The surface energy and mean nearest-neighbour distance given below for 9 films that contain indium were obtained from MACE-MPA-0 calculations performed with MACE 0.3.16.

```
crystal	crystal structure	film	surface energy (J/m²)	mean nearest-neighbour distance (Å)
GaInTe2(11-20)	R-3m	6.4 Å	0.276	2.8442
GaIn2Sb3(100)	I-4m2	6.9 Å	0.407	2.7547
AlIn2Sb2As(11-20)	P3m1	6.6 Å	0.429	2.6400
GaIn3As4(11-20)	R3m	8.6 Å	0.444	2.5871
AlInSbAs(11-20)	R3m	8.6 Å	0.335	2.5835
GaInSbP(11-20)	R3m	8.5 Å	0.462	2.4746
In5P3N2(11-20)	R3m	7.8 Å	0.449	2.2898
YInN2(001)	I4_1/amd	4.7 Å	0.879	2.2771
LiInO2(11-20)	R-3m	9.5 Å	1.328	2.0795
```

As a rule, though not in every case, the surface energy is lower for crystals whose mean nearest-neighbour distance is larger. The trend does not hold for AlIn2Sb2As(11-20) and AlInSbAs(11-20). The mean nearest-neighbour distance is larger for AlIn2Sb2As(11-20) (2.6400 Å) than for AlInSbAs(11-20) (2.5835 Å), but the surface energy of AlIn2Sb2As(11-20), 0.429 J/m², is higher than the 0.335 J/m² of AlInSbAs(11-20). Taking the 4 entries that contain gallium separately, we obtain a mean surface energy of 0.397 J/m², against 0.684 J/m² for the rest of the table.